We calculated the maximum zone-centre phonon frequency without LO shift, mean nearest-neighbour distance and minimum optical phonon frequency of 20 crystals of space group P4/mmm. The method was r2SCAN. The program was the unnamed code. The results are collected in the table below.

```
crystal	max. phonon at Γ, no LO shift (cm⁻¹)	mean nearest-neighbour distance (Å)	min. optical phonon at Γ (cm⁻¹)
GaAlN2	671	2.067	234
Sr2TiNbO6	740	2.132	-69
Ba2GaSbO6	655	2.140	91
ZrTiPb2O6	744	2.156	-226
LaYSc2O6	804	2.165	-206
TiTaCN	615	2.178	215
Ba2ScSbO6	715	2.184	98
Rb2TaNbO6	767	2.184	-257
HfSnO4	682	2.194	-348
ZrTiN2	571	2.213	224
MgPb3O4	642	2.225	-353
NiRuSi4	395	2.352	134
Cu2AgRh	238	2.593	41
NbNi2Rh	246	2.613	147
TiIr2W	271	2.736	89
Nb3Al5	335	2.800	131
AuPd2Sn	182	2.812	52
InAg2Au	144	2.897	68
GaInTe2	118	3.018	31
Pb2SeS	88	3.042	-44
```

There is a tendency in the table. Crystals with a larger mean nearest-neighbour distance generally show a lower maximum zone-centre phonon frequency without LO shift. It holds for most crystals, but not necessarily for all. Be careful with this trend. For Rb2TaNbO6, the mean nearest-neighbour distance is 2.184 Å and the maximum zone-centre phonon frequency without LO shift is 767 cm⁻¹. For GaAlN2, the mean nearest-neighbour distance is 2.067 Å and the maximum zone-centre phonon frequency without LO shift is 671 cm⁻¹. Here the larger mean nearest-neighbour distance comes with a maximum zone-centre phonon frequency without LO shift that is higher. Which crystal has the largest mean nearest-neighbour distance? The answer is Pb2SeS, with 3.042 Å. The smallest mean nearest-neighbour distance is found for GaAlN2, with 2.067 Å.

The table lists the phonon frequencies. By convention, an imaginary frequency is written as a negative number. Whenever one appears, the structure cannot be stable in this form.